Calculated density of states near the Fermi level and change in volume per atom for point defects in crystals that contain silicon

This table covers 13 point defects in crystals that contain silicon. For each crystal it gives density of states near the Fermi level and change in volume per atom. The values come from PBEsol calculations run in GPAW 26.7.0.

```
crystal     crystal structure                                             defect  DOS within 0.4 eV of the Fermi level (states/eV per atom)  change in volume (%)
Si3C                     P3m1                                            16.7% N                                                      0.231                  0.77
Mo3Si                   Pm-3n                                            16.7% W                                                      0.447                  0.42
TiNbSi4                  F222                          W-doped, cell of 36 atoms                                                      0.293                 −0.68
CaMnSi                 P4/nmm                                             25% Al                                                      0.770                  0.44
CaAl2Si2                P-3m1                                           8.33% Ga                                                      0.192                  0.59
Ti3MoSi3Ge               Pmm2  8.33% Ga, −2.4% biaxial strain in the (001) plane                                                      0.639                  0.46
Si8Ge7C                  Amm2                                           7.14% As                                                      0.083                 −0.21
W2Si3Ge                  P2/m                         Sb-doped, cell of 24 atoms                                                      0.191                  2.19
SiGe2Pb                  Pmm2                                              25% P                                                      0.189                  0.61
Pt2SiGe                  Pmma                                             25% Ga                                                      0.150                 −0.62
HfTiSi2                P2_1/m    25% Sc, −0.8% biaxial strain in the (001) plane                                                      0.401                  0.47
SiGe3Sn2                 P3m1                         In-doped, cell of 24 atoms                                                      0.148                 −0.23
ZrTiSi2                Pmn2_1                                           6.25% Ge                                                      0.365                  0.43
```

The largest change in volume per atom in the table is that of Sb-doped W2Si3Ge, 2.19 %. The smallest is that of W-doped TiNbSi4, −0.68 %. The density of states near the Fermi level does not follow the change in volume per atom in any clear way here.